Calculations with PBE in VASP give the lattice parameter c and mean nearest-neighbour distance of the 10 crystals of space group P422 that contain tellurium shown in the table.

| crystal | c (Å) | mean nearest-neighbour distance (Å) |
|---|---|---|
| NbSbTe8 | 7.816 | 2.945 |
| TaNbTe8 | 6.929 | 2.900 |
| WSnTe8 | 8.081 | 2.892 |
| ZrWTe8 | 7.029 | 2.874 |
| HfWTe8 | 7.012 | 2.870 |
| TiWTe8 | 6.901 | 2.849 |
| TaVTe8 | 6.907 | 2.844 |
| BaAl4PbTe8 | 6.757 | 2.785 |
| SrAl4PbTe8 | 6.758 | 2.774 |
| CaAl4PbTe8 | 6.757 | 2.765 |

A larger lattice parameter c mostly goes with a larger mean nearest-neighbour distance in this table. The trend does not hold for every pair. ZrWTe8 has the larger lattice parameter c (7.029 Å against 6.929 Å), yet its mean nearest-neighbour distance is smaller than that of TaNbTe8 (2.874 Å against 2.900 Å). In the series CaAl4PbTe8 6.757 Å, SrAl4PbTe8 6.758 Å, BaAl4PbTe8 6.757 Å, one element moves down a group of the periodic table, but the lattice parameter c does not change in one direction throughout.

Calculations of this kind do not show whether all of these crystals can be made. Some of them exist only on paper.